The table covers 16 bismuth-doped crystals. Their substitution energy, change in volume per atom and distance to the site's neighbours were not measured but calculated, using PBEsol as implemented in VASP.

| crystal | crystal structure | defect | substitution energy (eV) | change in volume (%) | mean distance to neighbours (Å) |
|---|---|---|---|---|---|
| Sr2ZrSnO6 | I4/m | Bi-doped, cell of 30 atoms | 5.97 | 0.1 | 2.7281 |
| Au2PbP2 | Cmcm | Bi-doped, cell of 30 atoms | -0.02 | 0.1 | 3.1751 |
| Sn4Pb2Te3Se3 | P2/m | Bi-doped, cell of 24 atoms | 0.77 | 0.1 | 3.1001 |
| AuSb2 | Pa-3 | Bi-doped, cell of 24 atoms | 0.12 | 0.7 | 2.8762 |
| Ge7Sn | P3m1 | Bi-doped, cell of 32 atoms | 0.82 | 1.0 | 2.7161 |
| ScAuSn | half-Heusler | Bi-doped, cell of 24 atoms | 0.92 | 1.1 | 2.8618 |
| ZnCdSe2 | P3m1 | Bi-doped, cell of 32 atoms | 2.55 | 1.6 | 2.7438 |
| Si2GeSnO8 | Pm | Bi-doped, cell of 48 atoms | 3.86 | 1.8 | 2.1462 |
| Cu2HgBr4 | I-42m | Bi-doped, cell of 35 atoms | 0.76 | 1.9 | 2.7980 |
| SnSiO4 | Cmmm | Bi-doped, +2% biaxial strain in the (001) plane, cell of 24 atoms | 3.26 | 2.0 | 2.1705 |
| YAl2Ru3 | P6/mmm | Bi-doped, cell of 36 atoms | 1.96 | 2.0 | 2.6249 |
| ZnSiAs2 | I-42d | Bi-doped, cell of 32 atoms | 1.54 | 3.1 | 2.7400 |
| Li5TiP3 | C2/c | Bi-doped, cell of 36 atoms | 3.22 | 3.6 | 2.6817 |
| IrO2 | P4_2/mnm | Bi-doped, cell of 24 atoms | 0.64 | 4.8 | 2.1582 |
| Mg2SiGeO6 | R3 | Bi-doped, cell of 40 atoms | 8.27 | 5.9 | 2.3243 |
| LaAlO3 | R-3c | Bi-doped, cell of 40 atoms | 8.67 | 7.1 | 2.2255 |

The distance to the site's neighbours ranged from 2.1462 Å for Bi-doped Si2GeSnO8 to 3.1751 Å for Bi-doped Au2PbP2. Where the distance to the site's neighbours was larger, the change in volume per atom was mostly smaller. An example that did not follow was Bi-doped Li5TiP3 against Bi-doped Si2GeSnO8. The distance to the site's neighbours was 2.6817 Å for Bi-doped Li5TiP3 and 2.1462 Å for Bi-doped Si2GeSnO8, yet the change in volume per atom of Bi-doped Li5TiP3 (3.6 %) was larger than that of Bi-doped Si2GeSnO8 (1.8 %). Another exception was found for Bi-doped ScAuSn, which had a larger distance to the site's neighbours than Bi-doped Sr2ZrSnO6 (2.8618 Å and 2.7281 Å) but a change in volume per atom that was larger (1.1 % and 0.1 %). A close match in distance to the site's neighbours (2.1462 Å for Bi-doped Si2GeSnO8, 2.1582 Å for Bi-doped IrO2) did not carry over to the change in volume per atom, which was 1.8 % and 4.8 % respectively.

Defect energies were computed for neutral defects, with atoms exchanged with the pure elements.